Calculated elastic constant C12, shear modulus and formation energy of crystals that contain indium

We calculated the elastic constant C12, shear modulus and formation energy of 6 crystals that contain indium with PBE in VASP 6.6.1, and the table summarizes the results.

| crystal | structure | C12 (GPa) | shear modulus (GPa) | formation energy (eV/atom) |
|---|---|---|---|---|
| Al2Ga3InSb6 | P3m1 | 27.69 | 25.75 | −0.144 |
| Al2GaInSb4 | P-42m | 32.94 | 26.08 | −0.144 |
| In4SbP3 | P-43m | 39.54 | 25.98 | −0.163 |
| Ga2In3As3P2 | R3m | 37.87 | 29.67 | −0.253 |
| AlIn5P6 | P3m1 | 40.79 | 33.35 | −0.282 |
| InS | rock salt | 54.08 | 11.18 | −0.396 |

The 3 crystals that contain antimony have a mean formation energy of −0.150 eV/atom, compared with −0.310 eV/atom for the others. Crystals with a higher formation energy mostly have a lower elastic constant C12, though this is a tendency and not a strict rule. The trend does not hold for In4SbP3 and Ga2In3As3P2. The formation energy is −0.163 eV/atom for In4SbP3 and −0.253 eV/atom for Ga2In3As3P2, while the elastic constant C12 is 39.54 GPa and 37.87 GPa respectively, so the elastic constant C12 of In4SbP3 is higher.